# Results for sheets that contain vanadium: layer spacing, energy above the bulk and mean nearest-neighbour distance

Here we collect layer spacing, energy above the bulk and mean nearest-neighbour distance of 8 sheets that contain vanadium, each value calculated with r2SCAN+D3(BJ) using the unnamed code.

| crystal | form | layer spacing (Å) | energy above the bulk (J/m²) | mean nearest-neighbour distance (Å) |
|---|---|---|---|---|
| V2Se | 3 layers | 9.49 | 0.763 | 2.536 |
| TaVS5 | 2 layers | 8.56 | 0.259 | 2.229 |
| V2Pd3S8 | 3 layers | 6.50 | 0.487 | 2.176 |
| ZrHfV2Se8 | 2 layers | 6.15 | 0.416 | 2.562 |
| VS2 | 4 layers | 5.79 | 0.524 | 2.336 |
| VSnS4 | 2 layers | 5.70 | 0.321 | 2.408 |
| V2O5 | 2 layers | 4.38 | 0.504 | 1.684 |
| VMoO5 | 2 layers | 4.35 | 0.727 | 1.710 |

The energy above the bulk and the layer spacing vary here without any clear connection. For the 4 entries that contain sulfur, the mean energy above the bulk comes to 0.398 J/m². The other entries give 0.603 J/m². Among these crystals, V2Se shows the highest energy above the bulk (0.763 J/m²), while TaVS5 shows the lowest (0.259 J/m²).